**Table of density, elastic constant C13 and Young's modulus for a set of crystals that contain zinc**

For 13 crystals that contain zinc, the density, elastic constant C13 and Young's modulus have been calculated with PET-OMAD-S, using UPET. The results are collected in the table below.

```json
[
  {"crystal": "BaZnAsF", "structure": "P4/nmm", "density (g/cm³)": 5.9, "C13 (GPa)": 36.22, "Young's modulus (GPa)": 72},
  {"crystal": "Zn3Hg3TeSe2S3", "structure": "P31m", "density (g/cm³)": 6.6, "C13 (GPa)": 38.95, "Young's modulus (GPa)": 52},
  {"crystal": "Zn6Te4SeS", "structure": "P-4m2", "density (g/cm³)": 5.5, "C13 (GPa)": 42.60, "Young's modulus (GPa)": 67},
  {"crystal": "ZnSiSb2", "structure": "R3m", "density (g/cm³)": 5.1, "C13 (GPa)": 29.98, "Young's modulus (GPa)": 51},
  {"crystal": "ZnInSbTe", "structure": "R3m", "density (g/cm³)": 5.7, "C13 (GPa)": 24.52, "Young's modulus (GPa)": 57},
  {"crystal": "MgZn2SeS2", "structure": "P3m1", "density (g/cm³)": 3.9, "C13 (GPa)": 38.95, "Young's modulus (GPa)": 67},
  {"crystal": "Li6MgZn", "structure": "P4/mmm", "density (g/cm³)": 1.5, "C13 (GPa)": 18.93, "Young's modulus (GPa)": 22},
  {"crystal": "Sc2ZnCuSi4", "structure": "P-4m2", "density (g/cm³)": 4.5, "C13 (GPa)": 60.27, "Young's modulus (GPa)": 162},
  {"crystal": "Mg2Zn2CdSe5", "structure": "I-4m2", "density (g/cm³)": 4.6, "C13 (GPa)": 45.93, "Young's modulus (GPa)": 49},
  {"crystal": "Zn2TeSe", "structure": "R-3m", "density (g/cm³)": 6.8, "C13 (GPa)": 51.83, "Young's modulus (GPa)": 70},
  {"crystal": "Mg4ZnSb", "structure": "R-3m", "density (g/cm³)": 3.3, "C13 (GPa)": 23.86, "Young's modulus (GPa)": 60},
  {"crystal": "Mg2Zn2Cd2Se5S", "structure": "P3m1", "density (g/cm³)": 4.6, "C13 (GPa)": 37.63, "Young's modulus (GPa)": 45},
  {"crystal": "ZnSn4Te5", "structure": "I4/mmm", "density (g/cm³)": 6.7, "C13 (GPa)": 13.16, "Young's modulus (GPa)": 54}
]
```

The data do not show any evident connection between the density and the Young's modulus. Taking separately the 5 crystals that contain magnesium, one obtains a mean density of 3.6 g/cm³. The other crystals give a mean of 5.8 g/cm³.